# Band gaps of crystals of two elements

Here we look at 7 crystals of two elements. Their band gaps were calculated with AK13, using VASP, and are given in the table. We did not relax the structures in this step. They had already been relaxed with r2SCAN+D3(BJ). We did not need any calculation for the mean atomic mass, because it comes straight from the formula.

```json
[
  {"crystal": "SnSe2", "structure": "CdI2 type", "band gap (eV)": 1.36, "mean atomic mass (u)": 92.22},
  {"crystal": "SnS2", "structure": "P6_3mc", "band gap (eV)": 2.18, "mean atomic mass (u)": 60.94},
  {"crystal": "Sb2Te3", "structure": "R-3m", "band gap (eV)": 0.37, "mean atomic mass (u)": 125.26},
  {"crystal": "HgO", "structure": "P3_221", "band gap (eV)": 1.87, "mean atomic mass (u)": 108.29},
  {"crystal": "Bi2Te3", "structure": "R-3m", "band gap (eV)": 1.05, "mean atomic mass (u)": 160.15},
  {"crystal": "PtS2", "structure": "P6_3mc", "band gap (eV)": 1.55, "mean atomic mass (u)": 86.40},
  {"crystal": "ZnO", "structure": "rock salt", "band gap (eV)": 1.85, "mean atomic mass (u)": 40.69}
]
```

SnS2 comes out with the largest band gap in the table, 2.18 eV, while Sb2Te3 has the smallest, 0.37 eV. When we compare the mean atomic mass with the band gap, we see that a higher mean atomic mass usually comes with a smaller band gap. HgO and PtS2 depart from this pattern. The mean atomic mass is higher for HgO (108.29 u) than for PtS2 (86.40 u), yet the band gap of HgO, at 1.87 eV, is larger than the 1.55 eV found for PtS2.